## Crystals that contain selenium: calculated volume per atom, density and formation energy

For 6 crystals that contain selenium, the volume per atom, density and formation energy were calculated with rev-vdW-DF2 in VASP. The values are collected in the following table. The column with the mean atomic mass is derived from the formula and not from any calculation.

| crystal | structure | mean atomic mass (u) | volume per atom (Å³) | density (g/cm³) | formation energy (eV/atom) |
|---|---|---|---|---|---|
| Zn3Se2S | P4/nmm | 64.4 | 21.42 | 4.99 | -0.554 |
| TiSe5 | Cmcm | 73.8 | 24.21 | 5.06 | -0.587 |
| Ge3SnSe4 | Pm | 81.6 | 24.41 | 5.55 | -0.297 |
| SbAsTeSe2 | P2/m | 96.4 | 26.83 | 5.97 | -0.110 |
| NbPt2Se6 | P-3m1 | 106.3 | 21.62 | 8.17 | -0.502 |
| PtSbSe3 | C2/m | 110.8 | 23.03 | 7.98 | -0.207 |

In general, a higher formation energy goes with a higher mean atomic mass, although the trend is not strict. One counterexample is Zn3Se2S, whose formation energy of -0.554 eV/atom is higher than that of TiSe5 (-0.587 eV/atom). Its mean atomic mass of 64.4 u is nevertheless lower than the 73.8 u found for TiSe5. The highest formation energy in the table belongs to SbAsTeSe2 (-0.110 eV/atom), the lowest to TiSe5 (-0.587 eV/atom).